Crystals that contain silicon and their calculated band gap and electronic permittivity

Listed below are the band gap and electronic permittivity of 13 crystals that contain silicon. The values were calculated with Quantum ESPRESSO at the PBE level. The crystal structures had been relaxed beforehand with PBEsol.

```
crystal       structure  band gap (eV)  electronic relative permittivity
HfSiO4            F-43m           4.76                             2.219
Mg4TiSiO8         F-43m           4.70                             3.449
Si3N4            P6_3/m           4.32                             4.251
TiSiO4            F-43m           4.14                             2.582
Si3N4             I-43d           4.11                             4.665
Mg4SiGeO8         F-43m           4.01                             3.217
Si2GeN4          spinel           3.22                             5.657
SnSiO4            F-43m           3.00                             2.229
ZrSi4GeN8         F-43m           2.92                             6.554
SiC            wurtzite           2.29                             7.019
ZrPtSi     half-Heusler           1.39                            16.102
HfPtSi     half-Heusler           1.32                            15.166
TiPtSi     half-Heusler           0.90                            17.905
```

With 17.905, the electronic permittivity of TiPtSi is the highest in the set. The lowest electronic permittivity, 2.219, is calculated for HfSiO4. A broad inverse correlation between electronic permittivity and band gap is observed, with a higher electronic permittivity mostly going together with a smaller band gap. One counterexample is found in Si3N4 (P6_3/m), whose electronic permittivity is higher than that of SnSiO4 (4.251 against 2.229) while its band gap is larger (4.32 eV against 3.00 eV). Averaged over the 3 crystals that contain platinum, the electronic permittivity amounts to 16.391. The average over the rest of the table is 4.184.

Band gaps obtained with PBE are usually smaller than measured ones.